Crystals of four elements: volume per atom, density and minimum direct gap

The table holds calculated volume per atom, density and minimum direct gap for 10 crystals of four elements. The method was rev-vdW-DF2, and the program was VASP. The mean atomic mass does not come from the calculations. It is found from the formula alone.

| crystal | structure | volume per atom (Å³) | density (g/cm³) | mean atomic mass (u) | minimum direct gap (eV) |
|---|---|---|---|---|---|
| W2Mo2TeSe7 | P3m1 | 21.1 | 8.1 | 103 | 0.883 |
| GeBi2Sb2I2 | R-3m | 33.5 | 7.0 | 141 | 0.303 |
| SnPb2Te2Se | P3m1 | 32.0 | 7.5 | 145 | 0.358 |
| Al4B4PN7 | Pmm2 | 12.2 | 2.4 | 18 | 1.637 |
| W2Mo2Te5S3 | Pm | 22.5 | 8.0 | 108 | 0.336 |
| CdSnTeSe | Pmn2_1 | 29.9 | 6.1 | 109 | 0.747 |
| Sc2BiClO4 | P4/mmm | 17.8 | 4.7 | 50 | 2.458 |
| WMo2Te4Se2 | P3m1 | 24.4 | 7.9 | 116 | 0.637 |
| VSn2SbO6 | Amm2 | 16.0 | 5.3 | 51 | 1.223 |
| AgBiP2Se6 | R-3 | 25.5 | 5.5 | 85 | 1.187 |

- The density ranges from 2.4 g/cm³ for Al4B4PN7 to 8.1 g/cm³ for W2Mo2TeSe7.
- There is a trend. A higher density tends to go with a smaller minimum direct gap.
- The trend fails for W2Mo2TeSe7 and GeBi2Sb2I2. Their density values are 8.1 g/cm³ and 7.0 g/cm³. Their minimum direct gap values are 0.883 eV and 0.303 eV. The minimum direct gap of W2Mo2TeSe7 is larger, although its density is higher.
- The mean density is 7.5 g/cm³ for the 5 crystals that contain tellurium. For the others it is 5.0 g/cm³.